The table below lists the density and mean nearest-neighbour distance of 14 crystals that contain iridium, calculated with optB86b-vdW in VASP 6.6.1. The mean atomic mass requires no calculation of the kind reported here, since it is fixed by the chemical formula.

| crystal | structure | mean atomic mass (u) | density (g/cm³) | mean nearest-neighbour distance (Å) |
|---|---|---|---|---|
| CoIr2Si6 | P-3m1 | 68.0 | 7.7 | 2.3781 |
| CuIr | P4/mmm | 127.9 | 16.0 | 2.6523 |
| CaIr2 | cubic Laves | 141.5 | 13.2 | 2.8183 |
| TiIr7 | Fm-3m | 174.2 | 20.1 | 2.7288 |
| IrGe | Pnma | 132.4 | 13.8 | 2.5054 |
| NbIr | P4/mmm | 142.6 | 14.9 | 2.8004 |
| SrIr2 | cubic Laves | 157.4 | 13.7 | 2.8800 |
| ScIr3 | Cu3Au type | 155.4 | 17.1 | 2.7756 |
| YIr2 | cubic Laves | 157.8 | 14.7 | 2.8200 |
| CuAgIrRu | P3m1 | 116.2 | 13.5 | 2.6489 |
| Pt3IrSi4 | Pm | 111.2 | 12.3 | 2.4220 |
| IrRu | C2/m | 146.6 | 17.5 | 2.6686 |
| AgIrW2 | Pmm2 | 166.9 | 18.0 | 2.7671 |
| Pd3IrSi4 | Pm | 78.0 | 8.8 | 2.4246 |

Among the crystals in the table, SrIr2 has the largest mean nearest-neighbour distance, at 2.8800 Å, and CoIr2Si6 has the smallest mean nearest-neighbour distance, at 2.3781 Å. In the majority of cases, the crystals of higher mean atomic mass are also those of larger mean nearest-neighbour distance. An exception is TiIr7. Its mean atomic mass (174.2 u) is higher than that of CaIr2 (141.5 u), yet its mean nearest-neighbour distance, 2.7288 Å, is smaller than the 2.8183 Å of CaIr2.